We calculated the formation energy, maximum atomic spin moment and lattice parameter a of 7 crystals of space group Im-3 with PBE+U, using VASP 6.6.1. The table collects the results. The mean atomic mass is read off the formula. It is not an output of the calculations.

```json
[
  {"crystal": "CaMn4Co3O12", "formation energy (eV/atom)": -1.835, "max. spin moment of an atom (μB)": 3.72, "a (Å)": 7.42, "mean atomic mass (u)": 31.43},
  {"crystal": "CaZn3Cr4O12", "formation energy (eV/atom)": -2.035, "max. spin moment of an atom (μB)": 2.27, "a (Å)": 7.41, "mean atomic mass (u)": 31.81},
  {"crystal": "Eu12InCo6", "formation energy (eV/atom)": 0.098, "max. spin moment of an atom (μB)": 6.84, "a (Å)": 10.52, "mean atomic mass (u)": 120.63},
  {"crystal": "LiMn3Co4O12", "formation energy (eV/atom)": -1.517, "max. spin moment of an atom (μB)": 3.92, "a (Å)": 7.27, "mean atomic mass (u)": 29.97},
  {"crystal": "BaMn4Co3O12", "formation energy (eV/atom)": -1.786, "max. spin moment of an atom (μB)": 3.81, "a (Å)": 7.52, "mean atomic mass (u)": 36.29},
  {"crystal": "SrMn4Co3O12", "formation energy (eV/atom)": -1.828, "max. spin moment of an atom (μB)": 3.77, "a (Å)": 7.46, "mean atomic mass (u)": 33.81},
  {"crystal": "BaMn3Co4O12", "formation energy (eV/atom)": -1.687, "max. spin moment of an atom (μB)": 3.95, "a (Å)": 7.45, "mean atomic mass (u)": 36.49}
]
```

The lattice parameter a ranges from 7.27 Å for LiMn3Co4O12 up to 10.52 Å for Eu12InCo6. Crystals with a higher mean atomic mass mostly have a larger lattice parameter a too. Compare CaZn3Cr4O12 and CaMn4Co3O12. The mean atomic mass of CaZn3Cr4O12 is higher, 31.81 u against 31.43 u, but its lattice parameter a is smaller: 7.41 Å against 7.42 Å. In CaMn4Co3O12 7.42 Å, SrMn4Co3O12 7.46 Å, BaMn4Co3O12 7.52 Å, one element moves down its group and the lattice parameter a increases step by step.

Some of these crystals exist only on paper, and calculations like these do not tell whether all of them can be made.